Listed here are 15 crystals that contain silicon with their density and mean nearest-neighbour distance, as calculated with WC in SIESTA. Unlike the other columns, the mean atomic mass comes from the formula and not from any calculation.

| crystal | mean atomic mass (u) | density (g/cm³) | mean nearest-neighbour distance (Å) |
|---|---|---|---|
| LaOs3Si2 (P6/mmm) | 128 | 12.6 | 2.593 |
| HfSiGe (C2/c) | 93 | 9.3 | 2.668 |
| SiSn (Pmma) | 73 | 4.5 | 2.526 |
| W2MoSi6 (C222) | 70 | 8.7 | 2.565 |
| TiTa3Si8 (C222) | 68 | 7.9 | 2.541 |
| Hf3Ti5Si8 (Pm) | 62 | 6.7 | 2.507 |
| ZrTiSiGe (Pmm2) | 60 | 6.0 | 2.688 |
| Ca3SiTe (P-6m2) | 55 | 3.1 | 3.085 |
| Hf2TiSiO8 (Pm) | 47 | 7.2 | 1.920 |
| NiRuSi4 (R-3m) | 45 | 5.3 | 2.363 |
| Si5Ge3 (P-43m) | 45 | 3.5 | 2.392 |
| SiSnC2 (P-4m2) | 43 | 5.4 | 1.995 |
| Co3Ni2Si10 (I4/mmm) | 38 | 5.0 | 2.306 |
| Si3C (Pmma) | 24 | 2.6 | 2.013 |
| SiO2 (C2) | 20 | 2.0 | 1.632 |

A larger mean nearest-neighbour distance mostly goes with a higher mean atomic mass in this table. Ca3SiTe has a larger mean nearest-neighbour distance than SiSn (3.085 Å against 2.526 Å), yet its mean atomic mass is lower: 55 u against 73 u. I find the largest mean nearest-neighbour distance for Ca3SiTe and the smallest for SiO2, at 3.085 Å and 1.632 Å respectively.